# Maximum zone-centre phonon frequency without LO shift, volume per atom and density of crystals that contain lanthanum

Listed below are 12 crystals that contain lanthanum together with their maximum zone-centre phonon frequency without LO shift, volume per atom and density, as obtained from calculations with MACE-MPA-0 in MACE 0.3.16. The column for mean atomic mass requires no calculation, since it is determined by the chemical formula.

```
crystal     structure  max. phonon at Γ, no LO shift (cm⁻¹)  volume per atom (Å³)  density (g/cm³)  mean atomic mass (u)
LaIn2Sn        P4/mmm                                 133.9                  27.5             7.34                121.81
La2CuAgSi2      P-6m2                                 260.8                  22.9             6.10                 84.23
LaGd3O6            Pm                                 535.2                  15.0             7.82                 70.67
La2ScInO6          R3                                 601.5                  14.3             6.21                 53.36
La2VCrO6       P4/mmm                                 614.5                  12.3             6.46                 47.68
La2YTi3O9      P4/mmm                                 635.0                  12.2             5.93                 43.62
LaTi2FeO6       I-42m                                 635.4                  11.7             5.50                 38.65
SrLaAgTeO6      F-43m                                 666.7                  14.6             6.33                 55.80
LaAl2RuO6         R32                                 734.2                  10.5             6.15                 38.99
La3ScAl2O9       Cmmm                                 739.1                  11.9             6.16                 43.98
LaAl3O6          P3m1                                 779.7                  12.1             4.33                 31.59
La2ScAlO6       P-6m2                                 819.3                  14.5             5.09                 44.58
```

The crystals La2ScAlO6 and LaIn2Sn mark the two ends of the range in maximum zone-centre phonon frequency without LO shift, with 819.3 cm⁻¹ and 133.9 cm⁻¹, respectively. In general, the mean atomic mass is lower where the maximum zone-centre phonon frequency without LO shift is higher. Against this tendency, La2ScAlO6 has a higher maximum zone-centre phonon frequency without LO shift than LaTi2FeO6 (819.3 cm⁻¹ and 635.4 cm⁻¹) but a higher mean atomic mass (44.58 u and 38.65 u). Averaged over the 4 crystals that contain aluminium, the maximum zone-centre phonon frequency without LO shift is 768.1 cm⁻¹. The average for the other crystals is 510.4 cm⁻¹.